**Calculated maximum atomic spin moment and work function of films with (11-20) faces**

Calculations with vdW-DF-cx in SIESTA gave the maximum atomic spin moment and work function shown below for 6 films with (11-20) faces. The crystal structures were relaxed beforehand with a different method, PBEsol.

| crystal | crystal structure | film | max. spin moment of an atom (μB) | work function (eV) |
|---|---|---|---|---|
| CoRh(11-20) | WC type | 6.5 Å | 1.9 | 4.28 |
| CrAgTeSe(11-20) | R3m | 8.6 Å | 3.2 | 5.15 |
| CoNiRu(11-20) | P3m1 | 3.8 Å | 1.7 | 4.10 |
| CrAgS2(11-20) | R3m | 3.5 Å | 3.0 | 4.89 |
| Mn2ZnO6(11-20) | P-31m | 9.6 Å | 2.3 | 6.38 |
| NiPt(11-20) | WC type | 6.7 Å | 0.8 | 4.88 |

The extremes of maximum atomic spin moment are 3.2 μB for CrAgTeSe(11-20) and 0.8 μB for NiPt(11-20). The work function and the maximum atomic spin moment tend to rise together. Where the work function is larger, the maximum atomic spin moment is mostly larger. Mn2ZnO6(11-20) departs from the tendency relative to CrAgTeSe(11-20): a larger work function (6.38 eV against 5.15 eV) with a smaller maximum atomic spin moment (2.3 μB against 3.2 μB). CrAgS2(11-20) and NiPt(11-20) have nearly the same work function (4.89 eV and 4.88 eV) but clearly different maximum atomic spin moments (3.0 μB and 0.8 μB).